Calculated distance to the site's neighbours and change in volume per atom, point defects in crystals that contain arsenic

This entry records the distance to the site's neighbours and change in volume per atom of 13 point defects in crystals that contain arsenic. The values came from PBEsol calculations run in VASP.

| crystal | crystal structure | defect | mean distance to neighbours (Å) | change in volume (%) |
|---|---|---|---|---|
| Al5Ga3Sb4As4 | P3m1 | 20% Be | 2.39 | -3.42 |
| AlInSbAs | Pmm2 | Zn-doped, cell of 32 atoms | 2.54 | -0.39 |
| Ga4In2As3N3 | Cm | 11.1% S | 2.51 | -0.39 |
| InAs | I-4m2 | 6.25% Cd, −1.5% biaxial strain in the (001) plane | 2.61 | -0.19 |
| Al3Ga2Sb2As3 | R3m | Si-doped, cell of 30 atoms | 2.46 | 0.03 |
| Al4B2Sb3As3 | P3m1 | Te-doped, cell of 36 atoms | 2.66 | 0.16 |
| GaInSbAs | Pmm2 | Al-doped, cell of 32 atoms | 2.59 | 0.22 |
| GaInAsP | P3m1 | 12.5% Sn | 2.62 | 1.24 |
| AlInAs2 | P-4m2 | 25% Sn | 2.68 | 1.26 |
| BaCu2As2 | I4/mmm | Sb-doped, cell of 25 atoms | 2.63 | 1.67 |
| GaAlAs2 | P3m1 | Sn-doped, cell of 32 atoms | 2.64 | 2.05 |
| Al3Ga3Sb4As2 | Cm | Sn-doped, cell of 24 atoms | 2.78 | 2.49 |
| Cs2SiAs2 | Ibam | 25% Sn | 2.63 | 6.22 |

Of the crystals in the table, Cs2SiAs2 with 25% Sn had the largest change in volume per atom (6.22 %) and Al5Ga3Sb4As4 with 20% Be the smallest change in volume per atom (-3.42 %). The table showed a tendency for the change in volume per atom to be larger in crystals whose distance to the site's neighbours was larger. AlInAs2 with 25% Sn and Cs2SiAs2 with 25% Sn were one exception. Although AlInAs2 with 25% Sn had the larger distance to the site's neighbours (2.68 Å, against 2.63 Å for Cs2SiAs2 with 25% Sn), its change in volume per atom of 1.26 % was smaller than the 6.22 % of Cs2SiAs2 with 25% Sn.